Listed below are the formation energy, minimum direct gap and density of 11 crystals of two elements, as calculated using PBEsol and the unnamed code.

```
crystal            formation energy (eV/atom)  minimum direct gap (eV)  density (g/cm³)
Si3N4 (Fd-3m)                         -1.1418                     3.32              4.0
PtAs2 (Pa-3)                          -0.5479                     1.00             10.7
MgO (R3m)                             -2.6437                     3.42              2.8
In2O3 (Pbcn)                          -1.6101                     0.92              7.5
Sc2S3 (C2/m)                          -1.9293                     1.19              3.0
GeTe (rock salt)                      -0.0905                     0.20              6.5
PbS2 (Fd-3m)                          -0.0020                     0.30              5.9
ScN (zinc blende)                     -1.6996                     2.36              3.5
RuP3 (P-1)                            -0.6107                     1.20              5.4
Sn3N4 (Fd-3m)                          0.0759                     0.47              7.4
SrCl2 (Pnnm)                          -2.5212                     5.26              2.7
```

Crystals with a higher formation energy tend to have a smaller minimum direct gap. Not all crystals follow this pattern. The formation energy is higher for Si3N4 (-1.1418 eV/atom) than for Sc2S3 (-1.9293 eV/atom), whereas the minimum direct gap of Si3N4 (3.32 eV) is larger than that of Sc2S3 (1.19 eV). The minimum direct gap is largest for SrCl2 (5.26 eV) and smallest for GeTe (0.20 eV).